The table below lists the densities of states near the Fermi level of 11 crystals of space group P3m1 that contain selenium, as calculated with rSCAN in VASP. Prior to these calculations, all structures were relaxed with rev-vdW-DF2. Unlike the other quantities, the mean atomic mass is not calculated but derived from the chemical formula.

| crystal | mean atomic mass (u) | DOS within 0.2 eV of the Fermi level (states/eV per atom) |
|---|---|---|
| Re2Te3Se | 139 | 0.45 |
| ReWTe3Se | 139 | 0.49 |
| TaWTe2Se2 | 130 | 0.48 |
| HfMoTe3Se | 123 | 0.22 |
| VWTe3Se | 116 | 0.19 |
| Re2TeSe2S | 115 | 0.81 |
| HfWSe4 | 113 | 0.28 |
| ZrMoTe3Se | 108 | 0.23 |
| WSnSe4 | 103 | 0.26 |
| ZrWSe4 | 98 | 0.32 |
| Sn2TeSe2S | 93 | 0.45 |

Within this set, the highest density of states near the Fermi level belongs to Re2TeSe2S (0.81 states/eV per atom), while the lowest density of states near the Fermi level is found for VWTe3Se (0.19 states/eV per atom). Within this set of crystals, the density of states near the Fermi level does not appear to depend on the mean atomic mass in any systematic way. The 3 crystals that contain rhenium have a mean density of states near the Fermi level of 0.58 states/eV per atom, compared with 0.30 states/eV per atom for the remainder. With a mean atomic mass of 116 u, VWTe3Se closely matches Re2TeSe2S (115 u), but the density of states near the Fermi level of VWTe3Se, 0.19 states/eV per atom, is clearly distinct from the 0.81 states/eV per atom of Re2TeSe2S.